### The outward shift of the neighbours, defect formation energy and maximum shift of a host atom of point defects in crystals that contain silicon

The 7 point defects in crystals that contain silicon in the table below were calculated with PET-OMAD-S in UPET 0.3.1, and for each we give the outward shift of the neighbours, defect formation energy and maximum shift of a host atom.

| crystal | crystal structure | defect | mean outward shift of neighbours (Å) | defect formation energy (eV) | max. shift of a host atom (Å) |
|---|---|---|---|---|---|
| W3MoSi8 | Immm | Si vacancy (site 3 of 3), cell of 35 atoms | -0.02 | 2.16 | 0.140 |
| Si4Ge3C | P-43m | Ge vacancy, cell of 31 atoms | -0.46 | 1.81 | 0.509 |
| Si5Ge6C | P3m1 | Si vacancy (site 5 of 5), cell of 35 atoms | -0.43 | 2.93 | 0.474 |
| Mo3Si | Pm-3n | Mo vacancy, cell of 31 atoms | -0.02 | 2.07 | 0.128 |
| Si5Ge2C3 | R3m | C vacancy (site 3 of 3), cell of 29 atoms | -0.24 | -1.10 | 1.323 |
| Ti3NbSi4 | Pmmm | Si-on-Ti antisite (site 1 of 3), cell of 32 atoms | 0.02 | 1.20 | 0.244 |
| W2MoSi6 | C222 | Mo-on-W antisite, cell of 36 atoms | 0.00 | -0.57 | 0.008 |

Of all the entries, the Si-on-Ti antisite in Ti3NbSi4 reaches the largest outward shift of the neighbours (0.02 Å), while the Ge vacancy in Si4Ge3C has the smallest outward shift of the neighbours (-0.46 Å). Crystals with a larger maximum shift of a host atom tend to have a smaller outward shift of the neighbours, though not necessarily without exceptions. One departure concerns the Si-on-Ti antisite in Ti3NbSi4 and the Mo vacancy in Mo3Si. With 0.244 Å, the Si-on-Ti antisite in Ti3NbSi4 has a larger maximum shift of a host atom than the Mo vacancy in Mo3Si with 0.128 Å, but its outward shift of the neighbours is larger: 0.02 Å compared with -0.02 Å. Splitting the table, we find a mean outward shift of the neighbours of -0.38 Å for the 3 crystals that contain germanium and of -0.01 Å for all others. We treat the defects as neutral and take their energies with respect to exchanging atoms with the pure elements.